Effective electron mass and minimum direct gap of crystals that contain oxygen

The table below gives effective electron mass and minimum direct gap for 11 crystals that contain oxygen, all calculated with rSCAN using GPAW. The crystal structures were relaxed with PBE before these calculations.

```
crystal         structure  electron mass (mₑ)  minimum direct gap (eV)
ZrHf3O8             P-43m                1.08                    4.877
TiSiO4               Cmmm                0.90                    1.480
ZrHf3O8              C222                0.66                    4.801
Si2GeO6                C2                0.53                    5.428
Li2Al2SiGe3O12         P1                0.45                    4.396
HfGeO4               Cmmm                0.34                    2.005
AlGaO3                R-3                0.33                    4.554
ZrGeO4              P-4m2                0.28                    1.380
Mg2In2O5         P6_3/mmc                0.27                    2.074
GeSnO4               Pmmm                0.19                    0.960
Zn2In2O5         P6_3/mmc                0.17                    1.146
```

Effective electron mass ranges from 0.17 mₑ for Zn2In2O5 up to 1.08 mₑ for ZrHf3O8 (P-43m). Sorting by minimum direct gap puts the crystals roughly, but not exactly, in order of rising effective electron mass. One exception is AlGaO3: its minimum direct gap is larger than that of TiSiO4 (4.554 eV against 1.480 eV), yet its effective electron mass is smaller (0.33 mₑ against 0.90 mₑ).